# Computed effective electron mass and effective hole mass for a set of crystals that contain indium

The table below lists the effective electron mass and effective hole mass of 14 crystals that contain indium, calculated with PBEsol+D3(BJ) in GPAW 26.7.0. The calculations were performed on structures that had been relaxed with PBEsol beforehand. The mean atomic mass is determined by the formula of each crystal and is therefore independent of the calculations.

```
crystal,structure,electron mass (mₑ),hole mass (mₑ),mean atomic mass (u)
Li2GaInTe4,I-4,0.21,0.363,89
Al4In6SbAs8P,P1,0.04,0.092,77
Al2In3As4P,Cm,0.05,0.112,73
AlGa2In2As4P,Cm,0.04,0.089,73
AlGa4InAs6,Cm,0.03,0.088,73
AlGa2In2As3P2,Cm,0.05,0.123,68
Al2In2BAs5,Cm,0.09,0.103,67
Al2InAs3,P3m1,0.07,0.157,66
AlInAsP,Pmm2,0.10,0.179,62
Al3GaIn2As3P3,Cm,0.10,0.204,58
Al3Ga2InAs3P3,Cm,0.11,0.215,54
In2Ge2O7,Fd-3m,0.19,1.757,44
AlGa2InO6,R3,0.25,1.600,38
Al2GaInO6,Cm,0.30,3.200,33
```

For most pairs of crystals in the table, the one with the larger effective hole mass also has the larger effective electron mass. AlGa2In2As3P2 and Al2In2BAs5 go against this tendency. AlGa2In2As3P2 has the larger effective hole mass of the two (0.123 mₑ against 0.103 mₑ). Yet its effective electron mass is smaller: 0.05 mₑ against 0.09 mₑ.